## Crystals of space group R3, with calculated lattice parameter a, density and effective electron mass

Here you will find 6 crystals of space group R3, each with its lattice parameter a, density and effective electron mass. None of these values are measured. They come from rev-vdW-DF2 calculations run in Quantum ESPRESSO.

```
crystal    a (Å)  density (g/cm³)  electron mass (mₑ)
MgHf2GeO6  5.445              7.4                1.90
ZrPtSnSe6  6.516              6.5                1.24
SnPbI6     7.574              5.5                0.89
Ge3SnO6    5.115              4.9                1.28
Si3SnO6    4.889              3.8                1.41
MgSi2GeO6  4.737              3.5                1.18
```

As a rule, the density is higher where the lattice parameter a is larger. This is a tendency, not a strict law. SnPbI6 and MgHf2GeO6 are an example where the tendency fails: the lattice parameter a of SnPbI6 is larger (7.574 Å against 5.445 Å), and still its density, 5.5 g/cm³, is lower than the 7.4 g/cm³ found for MgHf2GeO6. On average, the lattice parameter a is 5.099 Å for the 3 crystals that contain germanium, and 6.326 Å for the rest.